Volume per atom and density in a set of crystals that contain vanadium

For this report, the volume per atom and density of 15 crystals that contain vanadium were calculated with PBE using VASP, and the results are collected in the following table. Since PBE usually gives slightly larger volumes than measured, the densities obtained with it tend to be slightly too low.

<table>
<tr><th>crystal</th><th>volume per atom (Å³)</th><th>density (g/cm³)</th></tr>
<tr><td>VMo2N3 (R32)</td><td>9.7</td><td>8.1</td></tr>
<tr><td>VBiO3 (P4mm)</td><td>12.6</td><td>8.1</td></tr>
<tr><td>VAlN (P4/nmm)</td><td>11.4</td><td>4.5</td></tr>
<tr><td>V6BiSb (P-6m2)</td><td>16.0</td><td>8.3</td></tr>
<tr><td>NbVMo2O8 (Cmm2)</td><td>11.1</td><td>5.8</td></tr>
<tr><td>VMnAlCo (F-43m)</td><td>11.8</td><td>6.8</td></tr>
<tr><td>VAl (P4/mmm)</td><td>14.3</td><td>4.5</td></tr>
<tr><td>Nb2V3Mo3 (Pmm2)</td><td>15.5</td><td>8.4</td></tr>
<tr><td>Hf2TaVO8 (P2/m)</td><td>12.1</td><td>8.2</td></tr>
<tr><td>Zr6VTe2 (P-62m)</td><td>21.8</td><td>7.2</td></tr>
<tr><td>HfV2CN2 (P3m1)</td><td>9.9</td><td>8.9</td></tr>
<tr><td>VRe4 (Fmmm)</td><td>14.7</td><td>18.0</td></tr>
<tr><td>Na3VH6O7 (R3)</td><td>9.8</td><td>2.4</td></tr>
<tr><td>TaVO4 (P-4m2)</td><td>10.2</td><td>8.0</td></tr>
<tr><td>ScNbVMo (Pm)</td><td>17.1</td><td>6.9</td></tr>
</table>

For these crystals, the volume per atom and the density vary without any clear connection to each other. To obtain the density, the mean atomic mass is divided by the volume per atom, and when these are in u and Å³ respectively, the result is multiplied by 1.6605 to express it in g/cm³. In terms of volume per atom, HfV2CN2 and Na3VH6O7 are almost the same (9.9 Å³ against 9.8 Å³), whereas their density is clearly different (8.9 g/cm³ against 2.4 g/cm³).